The table lists the bulk modulus, volume per atom, density and elastic constant C11 of 8 crystals of the CsCl type, all calculated with optB88-vdW in VASP.

```
crystal  bulk modulus (GPa)  volume per atom (Å³)  density (g/cm³)  C11 (GPa)
AlRh                 196.76                  13.5             7.98      286.2
MnRh                 186.61                  13.8             9.48      262.9
FeRh                 203.40                  13.5             9.76      260.4
ScCu                  92.35                  17.0             5.29      131.2
MgAu                  86.07                  17.8            10.31      107.5
ScCd                  72.03                  21.8             6.00       91.7
ScAl                  76.45                  19.1             3.12       89.4
MgAg                  67.84                  18.2             6.04       84.4
```

Where the bulk modulus is higher, the elastic constant C11 tends to be higher too. The tendency fails for FeRh against AlRh: the bulk modulus of FeRh is higher (203.40 GPa versus 196.76 GPa), and still its elastic constant C11 is lower (260.4 GPa versus 286.2 GPa). The elastic constant C11 ranges from 84.4 GPa for MgAg to 286.2 GPa for AlRh.